The table lists the surface energy and mean nearest-neighbour distance of 19 films with (11-20) faces. All values were calculated with EAM in LAMMPS.

```
crystal	crystal structure	film	surface energy (J/m²)	mean nearest-neighbour distance (Å)
Ag(11-20)	R-3m	4.3 Å	1.101	2.769
Ti(11-20)	P6/mmm	4.6 Å	1.125	2.814
Ag3Au(11-20)	R-3m	4.4 Å	1.125	2.744
TiAl(11-20)	WC type	10.1 Å	1.260	2.781
ZrTi2(11-20)	P-6m2	9.4 Å	1.301	2.830
Al3Ni(11-20)	R-3m	5.7 Å	1.308	2.543
AuPd(11-20)	R-3m	4.2 Å	1.465	2.641
Zr(11-20)	hcp	8.0 Å	1.678	3.100
Ni2Pd(11-20)	P-3m1	5.2 Å	1.790	2.487
FePd(11-20)	R-3m	5.4 Å	1.817	2.559
AgPt(11-20)	R-3m	6.9 Å	1.844	2.649
CoNiPd(11-20)	P3m1	7.8 Å	1.857	2.485
CoPd(11-20)	R-3m	5.4 Å	1.906	2.517
FeCo(11-20)	R-3m	7.6 Å	2.015	2.462
Ni(11-20)	hcp	6.1 Å	2.029	2.452
FeNiPt(11-20)	P3m1	6.6 Å	2.465	2.497
Ni2Cu5(11-20)	R-3m	5.1 Å	2.497	2.496
NiCu(11-20)	R-3m	6.3 Å	2.789	2.484
Re(11-20)	hcp	6.9 Å	2.935	2.686
```

Of the crystals listed, Re(11-20) has the highest surface energy, at 2.935 J/m². The lowest surface energy belongs to Ag(11-20), at 1.101 J/m². The data show a tendency for the surface energy and the mean nearest-neighbour distance to move in opposite directions. A crystal with a higher surface energy mostly has a smaller mean nearest-neighbour distance. The trend does not hold for Re(11-20) relative to Ni2Pd(11-20). The surface energy is higher for Re(11-20) (2.935 J/m²) than for Ni2Pd(11-20) (1.790 J/m²). The mean nearest-neighbour distance of Re(11-20) (2.686 Å) is nonetheless larger than that of Ni2Pd(11-20) (2.487 Å). The mean surface energy is 1.229 J/m² over the 3 crystals that contain titanium. Over all other crystals it is 1.914 J/m².